This table brings together 14 crystals of space group R-3m and reports their Fermi velocity and density of states near the Fermi level, which we compute with WC in Elk 10.4.9. The structures we use had previously been relaxed with a different method, PBEsol. The calculations play no part in the mean atomic mass, which the formula already gives.

```
crystal  mean Fermi velocity (×10⁵ m/s)  mean atomic mass (u)  DOS within 0.2 eV of the Fermi level (states/eV per atom)
PtTe                               8.22                161.34                                                        0.5
TaNbC2                             7.65                 74.47                                                        0.3
Hf2CO                              7.25                 96.25                                                        0.3
WMo                                6.76                139.90                                                        0.8
RhPb                               6.37                155.06                                                        0.5
TiNbC2                             6.21                 41.20                                                        0.3
TaCu                               5.40                122.25                                                        0.8
CaGe2                              4.57                 61.78                                                        0.2
ZnCrTe2                            4.42                 93.14                                                        0.4
ZnCoTe2                            4.41                 94.88                                                        0.6
TiMo                               4.18                 71.91                                                        1.2
CaSi2                              4.09                 32.08                                                        0.2
TiNbGe2                            3.45                 71.51                                                        0.6
TiCrC2                             2.91                 30.97                                                        0.5
```

Crystals with a higher mean atomic mass tend to have a higher Fermi velocity as well. Compare TaCu with TaNbC2: the mean atomic mass of TaCu, 122.25 u, exceeds that of TaNbC2, 74.47 u, yet the Fermi velocity of TaCu, 5.40 ×10⁵ m/s, is lower than the 7.65 ×10⁵ m/s of TaNbC2. A further exception involves ZnCoTe2 and TiNbC2. The mean atomic mass of ZnCoTe2 is higher than that of TiNbC2 (94.88 u versus 41.20 u), but the Fermi velocity of ZnCoTe2, at 4.41 ×10⁵ m/s, is lower than the 6.21 ×10⁵ m/s of TiNbC2. At the top of the range in Fermi velocity stands PtTe with 8.22 ×10⁵ m/s. At the bottom stands TiCrC2 with 2.91 ×10⁵ m/s. Hf2CO and ZnCoTe2 have nearly the same mean atomic mass, 96.25 u and 94.88 u, but their Fermi velocity differs clearly: 7.25 ×10⁵ m/s against 4.41 ×10⁵ m/s.